# Volume per atom and density of states near the Fermi level for a set of crystals that contain scandium

We report the volume per atom and density of states near the Fermi level of 6 crystals that contain scandium. The values were obtained from r2SCAN calculations in VASP.

| crystal | structure | volume per atom (Å³) | DOS within 0.2 eV of the Fermi level (states/eV per atom) |
|---|---|---|---|
| ScCo3B2 | P6/mmm | 10.04 | 0.5 |
| RbScRu2O6 | I-42m | 11.70 | 0.5 |
| NaScRu2O6 | I-42m | 11.04 | 0.5 |
| KScRu2O6 | I-42m | 11.41 | 0.6 |
| ScCd2 | cubic Laves | 21.82 | 1.0 |
| ScAl | Fd-3m | 19.28 | 1.1 |

On the whole, the volume per atom and the density of states near the Fermi level rise together, with a larger volume per atom mostly matching a higher density of states near the Fermi level. The tendency does not hold for RbScRu2O6 and KScRu2O6. Although RbScRu2O6 has a larger volume per atom, 11.70 Å³ compared with 11.41 Å³, its density of states near the Fermi level of 0.5 states/eV per atom is lower than the 0.6 states/eV per atom of KScRu2O6. For the 3 crystals that contain oxygen, the mean density of states near the Fermi level is 0.5 states/eV per atom. The remaining crystals average 0.9 states/eV per atom.